Values of band gap, ionisation energy and surface energy for 11 films that contain magnesium are given below. They were computed with the unnamed plane-wave code using r2SCAN+D3(BJ)-ATM.

```
crystal          crystal structure    film  band gap (eV)  ionisation energy (eV)  surface energy (J/m²)
Mg3Cd2O5(010)                 Immm   8.9 Å           2.21                    5.21                  0.984
Mg3Zn2O5(110)               I4/mmm   6.4 Å           2.78                    5.09                  1.155
MgH2(100)                   rutile  11.2 Å           3.91                    6.36                  0.753
MgSnO3(11-20)                  R-3  10.7 Å           1.98                    7.05                  1.918
Mg2ZnCd2S5(100)               Imm2   4.0 Å           2.99                    6.34                  0.571
MgZn2O3(11-20)                P3m1   6.5 Å           2.28                    5.82                  1.397
Mg4VO5(001)                   I4/m   6.4 Å           0.37                    1.89                  1.337
Mg4Zn3O7(001)                 C2/m  13.4 Å           2.25                    5.50                  1.692
MgGeN2(100)                 Pna2_1  13.8 Å           1.82                    5.00                  2.016
Li2MgZrO4(100)               I-4m2   4.2 Å           4.37                    5.52                  1.079
MgZnO2(11-20)                 R-3m   6.0 Å           1.39                    5.03                  2.204
```

Of all entries, Li2MgZrO4(100) has the largest band gap, at 4.37 eV, and Mg4VO5(001) the smallest, at 0.37 eV. In most cases, the larger the band gap, the lower the surface energy. MgSnO3(11-20) departs from the tendency relative to Mg4VO5(001): band gap 1.98 eV against 0.37 eV, surface energy 1.918 J/m² against 1.337 J/m². Its surface energy is thus higher although its band gap is larger. For Mg3Cd2O5(010) and Mg4Zn3O7(001), band gap is nearly the same, 2.21 eV and 2.25 eV. Surface energy, at 0.984 J/m² and 1.692 J/m², is clearly different.